We compute the gap between filled and empty levels and defect formation energy of 12 point defects in crystals that contain sulfur with PBE+D3(BJ), using GPAW 26.7.0, and collect the results in the table.

```
crystal     crystal structure                                                                                defect  gap between filled and empty levels (eV)  defect formation energy (eV)
W2TeS3                   P3m1                              S-on-W antisite (next to 3 S and 3 Te), cell of 24 atoms                                     0.000                           4.0
HfS2                CdI2 type                                                     Li interstitial, cell of 28 atoms                                     0.000                          -1.8
W3MoSe7S                 P3m1                                             W vacancy (site 3 of 3), cell of 35 atoms                                     0.000                           5.2
WMoS4                   P-6m2                                                     Li interstitial, cell of 25 atoms                                     0.000                          -0.6
Mo2TeSe2S                P3m1  Se vacancy (site 1 of 2), +1.6% biaxial strain in the (0001) plane, cell of 23 atoms                                     0.016                           3.3
Mo4Se3S5                 P3m1                                            Se vacancy (site 3 of 3), cell of 35 atoms                                     0.157                           2.8
Ga8Se5S3                   Cm                                            Se vacancy (site 2 of 5), cell of 31 atoms                                     0.342                           2.7
WMo3Se6S2                P3m1                                            Se vacancy (site 4 of 6), cell of 35 atoms                                     0.363                           3.0
Sn3Se5S                  P3m1                                      S-on-Se antisite (site 2 of 5), cell of 36 atoms                                     0.516                          -0.3
W2Mo2Se5S3               P3m1                             W-on-Mo antisite (next to 3 S and 3 Se), cell of 36 atoms                                     0.552                           0.2
WSeS                     P3m1                                      Se-on-S antisite (site 3 of 4), cell of 36 atoms                                     0.642                           0.5
ZrSnSeS3                 P3m1                                                   Se-on-Sn antisite, cell of 24 atoms                                     0.663                           1.8
```

We find no clear link between the gap between filled and empty levels and the defect formation energy in this set. The defect formation energy ranges from -1.8 eV for the Li interstitial in HfS2 to 5.2 eV for the W vacancy in W3MoSe7S.